The table below lists the electron affinity, minimum direct gap and ionisation energy of 10 sheets that contain iodine. I calculated all values with PBE+D3(BJ) in GPAW.

| crystal | form | electron affinity (eV) | minimum direct gap (eV) | ionisation energy (eV) |
|---|---|---|---|---|
| MgI2 | parallel, I over I | 2.6 | 4.162 | 6.42 |
| SrPbI2Br2 | single layer | 3.8 | 3.148 | 6.62 |
| PbI2 | parallel, I over a deeper I | 3.8 | 2.455 | 6.24 |
| SbI3 | 3 layers | 3.9 | 2.061 | 5.98 |
| AsI3 | 3 layers | 4.0 | 2.081 | 6.04 |
| MgHgI4 | 2 layers | 4.3 | 1.841 | 6.15 |
| BiSbS2I2 | 2 layers | 4.3 | 1.630 | 5.95 |
| NbI2O | 2 layers | 4.4 | 0.772 | 5.22 |
| HgI2 | 3 layers | 4.6 | 1.371 | 5.99 |
| LiAuI4 | 2 layers | 5.3 | 0.742 | 5.99 |

Crystals with a larger minimum direct gap mostly have a smaller electron affinity. AsI3 and SbI3 go against this: with 2.081 eV against 2.061 eV, AsI3 has the larger minimum direct gap, while its electron affinity (4.0 eV) is larger than that of SbI3 (3.9 eV). I find the largest minimum direct gap for MgI2, 4.162 eV, and the smallest for LiAuI4, 0.742 eV.